Here are 11 crystals that contain scandium, each with its formation energy and band gap as calculated using LDA in VASP.

| crystal | structure | formation energy (eV/atom) | band gap (eV) |
|---|---|---|---|
| Sc6C5N | C2/m | -0.557 | 0.00 |
| Sc4C3N | Pm-3m | -0.712 | 0.00 |
| La2ScCr | Pmm2 | 0.582 | 0.00 |
| MgSc3O | Pm-3m | -1.446 | 0.00 |
| Y2ScNb | Pmm2 | 0.259 | 0.00 |
| Sc2GaN3 | I4/mmm | -1.610 | 0.23 |
| Sc2CS | R3m | -0.888 | 0.66 |
| Sc2InN3 | C2/m | -1.521 | 0.74 |
| ScInCu2O4 | P-3m1 | -2.035 | 0.90 |
| LaScAlInO6 | R3 | -3.270 | 2.90 |
| Cs2NaScF6 | Fm-3m | -3.560 | 7.06 |

A larger band gap tends to go with a lower formation energy in this table. The comparison of Sc2CS with MgSc3O goes against the trend. With 0.66 eV to 0.00 eV, Sc2CS has the larger band gap, but with -0.888 eV/atom to -1.446 eV/atom, its formation energy is the higher of the two. If the table is split in two, the 3 crystals that contain indium average -2.275 eV/atom in formation energy, while the remaining ones average -0.992 eV/atom. For formation energy, La2ScCr sits at the upper end of the table with 0.582 eV/atom and Cs2NaScF6 at the lower end with -3.560 eV/atom.